## Volume per atom and lattice parameter b for a set of crystals of space group P2/m that contain nitrogen

For 7 crystals of space group P2/m that contain nitrogen, we calculated the volume per atom and lattice parameter b with PET-MAD-S 1.6+D3(BJ), using UPET 0.3.1. The results are collected in the table below.

\begin{tabular}{lrr}
\hline
crystal & volume per atom (Å³) & b (Å) \\
\hline
YSc2GaN4 & 11.693 & 3.193 \\
YAl5N6 & 9.235 & 2.960 \\
YSc2InN4 & 12.358 & 3.276 \\
YSc2AlN4 & 11.419 & 3.171 \\
Sc4Al2GaInN8 & 10.430 & 3.082 \\
YSc2Al3N6 & 10.782 & 3.075 \\
YSc5N6 & 11.685 & 3.206 \\
\hline
\end{tabular}

- In most cases, the crystal with the larger lattice parameter b also has the larger volume per atom.
- An example that does not fit is Sc4Al2GaInN8, whose lattice parameter b (3.082 Å) is larger than that of YSc2Al3N6 (3.075 Å), although its volume per atom (10.430 Å³) is smaller than that of YSc2Al3N6 (10.782 Å³).
- At the top of the range in volume per atom sits YSc2InN4 with 12.358 Å³, and at the bottom YAl5N6 with 9.235 Å³.
- For YSc2AlN4 11.419 Å³, YSc2GaN4 11.693 Å³, YSc2InN4 12.358 Å³, where one element moves down a group, the volume per atom rises at every step.
- If we take only the 4 crystals that contain aluminium, the mean volume per atom is 10.466 Å³, compared with 11.912 Å³ for the remaining ones.

The calculations do not establish that all of these crystals can be made, and a few of them exist only on paper.